The table below lists the formation energy and minimum direct gap of 11 crystals of space group P3m1, all of which were calculated with PBEsol in Quantum ESPRESSO.

| crystal | formation energy (eV/atom) | minimum direct gap (eV) |
|---|---|---|
| Hg3Pb3Te4Se2 | -0.150 | 0.16 |
| Zn3Pb3Te5S | -0.256 | 1.26 |
| AlIn3AsP3 | -0.261 | 0.56 |
| ScGaIn2As4 | -0.343 | 0.21 |
| AlGa7P8 | -0.421 | 1.34 |
| MgBeSe2 | -0.904 | 2.56 |
| Mg3CdSeS3 | -1.174 | 2.04 |
| YAgSe2 | -1.197 | 1.51 |
| Mg2Zn3Cd3O8 | -1.561 | 0.29 |
| BaHfS3 | -1.651 | 1.67 |
| CsTlSnF6 | -2.501 | 4.99 |

Of all the crystals listed, CsTlSnF6 shows the largest minimum direct gap (4.99 eV) and Hg3Pb3Te4Se2 the smallest (0.16 eV). Crystals with a larger minimum direct gap tend to have a lower formation energy, although the trend is not strict. An exception to the trend appears when AlGa7P8 is compared with Mg2Zn3Cd3O8. The minimum direct gap of AlGa7P8, 1.34 eV, is larger than that of Mg2Zn3Cd3O8, 0.29 eV, and still its formation energy is higher, -0.421 eV/atom against -1.561 eV/atom.